# Computed values: mean nearest-neighbour distance, formation energy, minimum optical phonon frequency and maximum zone-centre phonon frequency without LO shift of crystals that contain hafnium

Here are 10 crystals that contain hafnium. For each one the table gives the mean nearest-neighbour distance, formation energy, minimum optical phonon frequency and maximum zone-centre phonon frequency without LO shift. These are calculated values, from MACE-MPA-0 runs in MACE 0.3.16.

| crystal | structure | mean nearest-neighbour distance (Å) | formation energy (eV/atom) | min. optical phonon at Γ (cm⁻¹) | max. phonon at Γ, no LO shift (cm⁻¹) |
|---|---|---|---|---|---|
| HfMo2 | cubic Laves | 2.822 | -0.18 | 101.93 | 223.3 |
| HfW4CN4 | R3m | 2.165 | -0.34 | -77.41 | 604.4 |
| HfWC | Pnma | 2.166 | -0.40 | 48.46 | 553.7 |
| HfTa3C2 | P6_3/mmc | 2.344 | -0.48 | 18.81 | 608.8 |
| Zr2HfTiSe8 | P-42m | 2.601 | -1.02 | 50.19 | 242.4 |
| Hf2Ti3C2N3 | Imm2 | 2.165 | -1.47 | 116.10 | 614.5 |
| Hf2Ti2VN5 | C2/m | 2.105 | -1.65 | 106.78 | 593.9 |
| K2HfRuO6 | Fm-3m | 2.142 | -2.09 | 143.84 | 790.7 |
| ZrHfSn2O6 | P4/mmm | 2.241 | -2.50 | -175.09 | 745.1 |
| HfZnSi2O7 | C2 | 1.714 | -2.90 | -29.39 | 1067.5 |

Compare the maximum zone-centre phonon frequency without LO shift with the formation energy. In most cases the crystal whose maximum zone-centre phonon frequency without LO shift is higher has the lower formation energy. HfW4CN4 and Zr2HfTiSe8 break the pattern. With 604.4 cm⁻¹ against 242.4 cm⁻¹, HfW4CN4 has the higher maximum zone-centre phonon frequency without LO shift. Its formation energy of -0.34 eV/atom is higher than the -1.02 eV/atom of Zr2HfTiSe8. Take the averages. The 3 crystals that contain oxygen come to -2.50 eV/atom in formation energy, and the rest to -0.79 eV/atom. The formation energy ranges from -2.90 eV/atom for HfZnSi2O7 to -0.18 eV/atom for HfMo2. A near match in maximum zone-centre phonon frequency without LO shift (604.4 cm⁻¹ for HfW4CN4, 614.5 cm⁻¹ for Hf2Ti3C2N3) does not mean a near match in formation energy. Here it is -0.34 eV/atom against -1.47 eV/atom. Look for negative frequencies first. Each one is an imaginary frequency, and even one is enough to show that the structure is unstable in this form. Not all of these crystals are known to be makeable. Some exist only on paper, and these calculations do not settle the matter.